### Calculated values of ionisation energy and band gap across films with (001) faces

For 8 films with (001) faces, we calculated the ionisation energy and band gap with PBE, using VASP, and the results are collected in the table below.

<table>
<tr><th>crystal</th><th>crystal structure</th><th>film</th><th>ionisation energy (eV)</th><th>band gap (eV)</th></tr>
<tr><td>Si(001)</td><td>Cmcm</td><td>19.1 Å, H-capped</td><td>4.4</td><td>0.541</td></tr>
<tr><td>Si2Ge(001)</td><td>C2/c</td><td>16.2 Å, H-capped</td><td>4.4</td><td>0.631</td></tr>
<tr><td>RuTe2(001)</td><td>Pa-3</td><td>9.7 Å</td><td>4.8</td><td>0.447</td></tr>
<tr><td>CaSe(001)</td><td>rock salt</td><td>5.9 Å</td><td>4.9</td><td>2.473</td></tr>
<tr><td>TiO2(001)</td><td>rutile</td><td>4.5 Å</td><td>5.4</td><td>1.352</td></tr>
<tr><td>Lu2Sc2SO5(001)</td><td>–</td><td>12 Å, S at the surface</td><td>5.8</td><td>1.677</td></tr>
<tr><td>SnF2(001)</td><td>P4_12_12</td><td>8.5 Å</td><td>5.9</td><td>3.909</td></tr>
<tr><td>MgF2(001)</td><td>rutile</td><td>4.6 Å</td><td>7.6</td><td>5.573</td></tr>
</table>

In general, the band gap is larger where the ionisation energy is higher, although the trend is not strict. Compare RuTe2(001) with Si2Ge(001). The ionisation energy is higher for RuTe2(001) (4.8 eV against 4.4 eV), but the band gap of RuTe2(001) is smaller (0.447 eV against 0.631 eV).